## Computed Fermi velocity and density for crystals of three elements

For 8 crystals of three elements, the Fermi velocity and density given below were calculated at the AM05 level using VASP. Mean atomic mass is included as a quantity fixed by the formula, independent of the calculations.

| crystal | structure | mean atomic mass (u) | mean Fermi velocity (×10⁵ m/s) | density (g/cm³) |
|---|---|---|---|---|
| V2AlC | R-3m | 35.2 | 2.5 | 4.9 |
| InCuO2 | P3m1 | 52.6 | 1.9 | 6.4 |
| KAg2Sb | Heusler | 94.1 | 6.8 | 6.8 |
| Nb2AlC | R-3m | 56.2 | 4.1 | 6.4 |
| TaNbC2 | R-3m | 74.5 | 7.5 | 11.2 |
| HfWN2 | P4/mmm | 97.6 | 6.2 | 15.4 |
| AlWN2 | Imm2 | 59.7 | 3.9 | 10.5 |
| AlWN2 | P3m1 | 59.7 | 2.5 | 9.0 |

Crystals with a higher mean atomic mass tend to have a higher Fermi velocity as well. The tendency does not hold for HfWN2 and TaNbC2. Although HfWN2 has a higher mean atomic mass (97.6 u, against 74.5 u for TaNbC2), its Fermi velocity of 6.2 ×10⁵ m/s is lower than the 7.5 ×10⁵ m/s of TaNbC2. The 4 crystals that contain aluminium have a mean Fermi velocity of 3.2 ×10⁵ m/s, compared with 5.6 ×10⁵ m/s for the rest.